**Films with (11-20) faces that contain tin: calculated electron affinity, ionisation energy, surface energy relative to the bulk and H2 and band gap**

Here are the electron affinity, ionisation energy, surface energy relative to the bulk and H2 and band gap I got for 8 films with (11-20) faces that contain tin. All values were calculated in SIESTA 5.4.2 with PBEsol.

| crystal | crystal structure | film | electron affinity (eV) | ionisation energy (eV) | surface energy against bulk and H2 (J/m²) | band gap (eV) |
|---|---|---|---|---|---|---|
| SiGeSn2(11-20) | P3m1 | 8.6 Å, H-capped | 3.5 | 4.49 | 0.06 | 0.977 |
| Ge3Sn(11-20) | R3m | 6.3 Å, H-capped | 3.4 | 4.56 | 0.24 | 1.141 |
| Si2Ge3Sn(11-20) | P3m1 | 8.1 Å, H-capped | 3.3 | 4.47 | 0.16 | 1.215 |
| SiGe2Sn(11-20) | R3m | 6.2 Å, H-capped | 3.2 | 4.61 | 0.16 | 1.378 |
| Si3Ge2Sn(11-20) | P3m1 | 6.0 Å, H-capped | 3.3 | 4.66 | 0.09 | 1.410 |
| SiSn(11-20) | wurtzite | 8.5 Å, H-capped | 3.2 | 4.73 | 0.23 | 1.533 |
| Ge2Sn(11-20) | P-3m1 | 4.2 Å, H-capped | 3.2 | 4.87 | 0.25 | 1.671 |
| SnC(11-20) | wurtzite | 3.5 Å, H-capped | 1.6 | 5.43 | -0.32 | 3.784 |

In terms of surface energy relative to the bulk and H2, Ge2Sn(11-20) was at the top with 0.25 J/m² and SnC(11-20) at the bottom with -0.32 J/m². There was no clear trend between the surface energy relative to the bulk and H2 and the electron affinity in this set.